Below are lattice parameter a, density and density of states near the Fermi level of 7 crystals with the bcc structure, calculated with PBEsol using GPAW.

```json
[
  {"crystal": "Mg", "a (Å)": 3.5543, "density (g/cm³)": 1.80, "DOS within 0.2 eV of the Fermi level (states/eV per atom)": 0.43},
  {"crystal": "Al", "a (Å)": 3.2165, "density (g/cm³)": 2.69, "DOS within 0.2 eV of the Fermi level (states/eV per atom)": 0.42},
  {"crystal": "Sc", "a (Å)": 3.6262, "density (g/cm³)": 3.13, "DOS within 0.2 eV of the Fermi level (states/eV per atom)": 2.52},
  {"crystal": "Ga", "a (Å)": 3.3084, "density (g/cm³)": 6.39, "DOS within 0.2 eV of the Fermi level (states/eV per atom)": 0.40},
  {"crystal": "Cu", "a (Å)": 2.8438, "density (g/cm³)": 9.18, "DOS within 0.2 eV of the Fermi level (states/eV per atom)": 0.31},
  {"crystal": "Pd", "a (Å)": 3.0879, "density (g/cm³)": 12.00, "DOS within 0.2 eV of the Fermi level (states/eV per atom)": 1.25},
  {"crystal": "Hf", "a (Å)": 3.4978, "density (g/cm³)": 13.85, "DOS within 0.2 eV of the Fermi level (states/eV per atom)": 1.80}
]
```

A larger lattice parameter a usually goes with a higher density of states near the Fermi level. An exception: Ga has a larger lattice parameter a than Pd (3.3084 Å, 3.0879 Å), and still its density of states near the Fermi level is lower (0.40 states/eV per atom, 1.25 states/eV per atom).